Results for crystals that contain germanium: mean nearest-neighbour distance and shear modulus

We look at 8 crystals that contain germanium in this table. The mean nearest-neighbour distance and shear modulus were calculated with LDA, using SIESTA.

```json
[
  {"crystal": "GeSn (rock salt)", "mean nearest-neighbour distance (Å)": 2.85, "shear modulus (GPa)": 21.91},
  {"crystal": "Ni2RuGe6 (P-3m1)", "mean nearest-neighbour distance (Å)": 2.45, "shear modulus (GPa)": 29.27},
  {"crystal": "CoPtGe2 (P2_1)", "mean nearest-neighbour distance (Å)": 2.39, "shear modulus (GPa)": 30.87},
  {"crystal": "CaSiGe (R3m)", "mean nearest-neighbour distance (Å)": 2.65, "shear modulus (GPa)": 48.13},
  {"crystal": "SiGe (Pmma)", "mean nearest-neighbour distance (Å)": 2.38, "shear modulus (GPa)": 56.21},
  {"crystal": "Si7Ge (I-42m)", "mean nearest-neighbour distance (Å)": 2.35, "shear modulus (GPa)": 60.36},
  {"crystal": "GePbC2 (P-4m2)", "mean nearest-neighbour distance (Å)": 2.07, "shear modulus (GPa)": 94.11},
  {"crystal": "Mg2SiGeO6 (C2/m)", "mean nearest-neighbour distance (Å)": 1.87, "shear modulus (GPa)": 109.40}
]
```

In most cases a larger mean nearest-neighbour distance goes with a lower shear modulus. Compare CaSiGe with Ni2RuGe6. The mean nearest-neighbour distance is 2.65 Å for CaSiGe and 2.45 Å for Ni2RuGe6. By the tendency, you would expect the opposite of what we find: the shear modulus of CaSiGe is higher, 48.13 GPa against 29.27 GPa. Mg2SiGeO6 has the highest shear modulus in the table, at 109.40 GPa. GeSn has the lowest shear modulus, at 21.91 GPa.